## Point defects in crystals that contain copper: distance to the site's neighbours, maximum atomic spin moment and change in volume per atom

Here we have 14 point defects in crystals that contain copper, and for each one the table lists the distance to the site's neighbours, maximum atomic spin moment and change in volume per atom, which we calculated with PBE in VASP.

\begin{tabular}{lrrrrr}
\hline
crystal & crystal structure & defect & mean distance to neighbours (Å) & max. spin moment of an atom (μB) & change in volume (\%) \\
\hline
GaCuO2 & P6\_3/mmc & 12.5\% Zn & 2.096 & 0.11 & 0.7 \\
SrCu2O2 & I4\_1/amd & 12.5\% F & 2.499 & 0.13 & 2.3 \\
AlNiCuRu & F-43m & Ga-doped, cell of 32 atoms & 2.571 & 0.37 & 0.7 \\
NaCuSe & Cmme & Ni-doped, +0.8\% biaxial strain in the (110) plane, cell of 24 atoms & 2.841 & 0.67 & -0.4 \\
CuAgO & Cmme & Ni-doped, cell of 24 atoms & 1.837 & 0.73 & -2.3 \\
Ni4CuAgSn2 & R-3m & 25\% Co, +1.6\% biaxial strain in the (0001) plane & 2.813 & 0.88 & 0.0 \\
Co3Cu & P-6m2 & 16.7\% Ni & 2.484 & 1.69 & 0.2 \\
Al4CuRh & I422 & Mn-doped, cell of 24 atoms & 2.543 & 1.98 & -0.5 \\
CoNiCu & P3m1 & 25\% Fe & 2.517 & 2.72 & 0.8 \\
Ti2CuS4 & spinel & Fe-doped, cell of 28 atoms & 2.235 & 2.74 & 0.1 \\
Al4Cu2PtRu & Cmm2 & 25\% Fe & 2.703 & 2.76 & -1.2 \\
Al4CuPt & Cmme & Fe-doped, cell of 36 atoms & 2.984 & 2.78 & -0.5 \\
Cu & fcc & Mn-doped, cell of 27 atoms & 2.585 & 3.58 & 0.8 \\
CuAgS & Pnma & 25\% Mn & 2.323 & 3.81 & 6.4 \\
\hline
\end{tabular}

For distance to the site's neighbours and change in volume per atom, there's no clear pattern across the table. The change in volume per atom spans from -2.3 % for Ni-doped CuAgO up to 6.4 % for CuAgS with 25% Mn.